Density and volume per atom of crystals of three elements

We calculated the density and volume per atom of 19 crystals of three elements with PBE, running the calculations in VASP. The table gathers the results. Note the difference in origin: the mean atomic mass follows from the formula, not from the calculations.

```
crystal                mean atomic mass (u)  density (g/cm³)  volume per atom (Å³)
K3W4O12 (Im-3m)                       54.98            7.146                  12.8
MgZnS2 (Pmc2_1)                       38.45            2.953                  21.6
ZrCoP2 (P4/nmm)                       53.03            6.114                  14.4
Bi5SbAs6 (Cm)                        134.68            7.701                  29.0
Mn2InB2 (Cmmm)                        49.26            7.753                  10.6
LaZr3Si4 (Pm)                         65.62            5.545                  19.7
HfNbC2 (Pmmn)                         73.85           10.345                  11.9
CdAgSb (half-Heusler)                114.01            7.595                  24.9
AlInSe3 (R32)                         75.74            5.276                  23.8
Al3InN4 (C2/m)                        31.47            5.414                   9.7
Mn2FeSi (Heusler)                     48.45            7.340                  11.0
InSiPb (P6_3/mmc)                    116.70            7.656                  25.3
RbVBr3 (P6_3/mmc)                     75.22            3.872                  32.3
Tl6SeO6 (R-3)                        107.79            9.230                  19.4
Sc2AlAs3 (Immm)                       56.94            4.693                  20.1
NbMoSi (P-62m)                        72.31            7.737                  15.5
SrMoO4 (I4_1/a)                       41.26            4.508                  15.2
Si2CN4 (Aea2)                         17.74            2.176                  13.5
LaGaSe3 (Imma)                        89.11            5.746                  25.8
```

For volume per atom, the table runs from 9.7 Å³ for Al3InN4 up to 32.3 Å³ for RbVBr3. A crystal with a larger volume per atom will, more often than not, also have a higher mean atomic mass. Not every pair follows this rule. MgZnS2 has a larger volume per atom than HfNbC2 (21.6 Å³ against 11.9 Å³), yet its mean atomic mass is lower: 38.45 u against 73.85 u.